We ran mBJ calculations in VASP for 7 crystals that contain indium. The table gives the resulting effective electron mass and band gap for each of them. The atomic positions and cell shapes were relaxed with r2SCAN first. Whether all of these crystals can be made is not something these calculations answer. A few of them are known only on paper.

```
crystal,electron mass (mₑ),band gap (eV)
Sc2AlInN4 (Pmm2),0.7,2.07
AlIn2Sb3 (Imm2),0.1,0.82
KNaIn2Te4 (I422),0.3,1.52
GaInO3 (C2/m),0.3,3.57
In2CdSe4 (P-42m),0.2,1.87
InTlS2 (I222),0.5,0.99
AlGa4InN6 (P3),0.2,2.90
```

In this table, the band gap and the effective electron mass show no clear relation. The effective electron mass is largest for Sc2AlInN4 (0.7 mₑ) and smallest for AlIn2Sb3 (0.1 mₑ).